### Computed density, formation energy and maximum atomic spin moment for crystals of space group Pm that contain platinum

All entries are calculated values: the density, formation energy and maximum atomic spin moment of 7 crystals of space group Pm that contain platinum, computed with PBE using VASP 6.6.1.

| crystal | density (g/cm³) | formation energy (eV/atom) | max. spin moment of an atom (μB) |
|---|---|---|---|
| CoPtRu2Si4 | 8.7 | -0.61 | 0.397 |
| V4CoNiPt2 | 11.1 | -0.28 | 0.912 |
| Fe6Co2Ni3Pt | 9.7 | -0.05 | 2.706 |
| FeCoNi8PdPt | 10.4 | -0.03 | 2.939 |
| Fe2CoNiPt3Rh | 14.1 | -0.15 | 3.066 |
| MnFe4Ni3Pt2 | 11.1 | -0.11 | 3.352 |
| MnFe4Pd3Pt2 | 11.6 | -0.14 | 3.681 |

A larger maximum atomic spin moment is, for most entries, accompanied by a higher density. This does not apply to every pair. FeCoNi8PdPt has a larger maximum atomic spin moment than V4CoNiPt2 (2.939 μB and 0.912 μB) and nevertheless a lower density (10.4 g/cm³ and 11.1 g/cm³). No crystal in the table exceeds the density of Fe2CoNiPt3Rh (14.1 g/cm³), and none falls below that of CoPtRu2Si4 (8.7 g/cm³).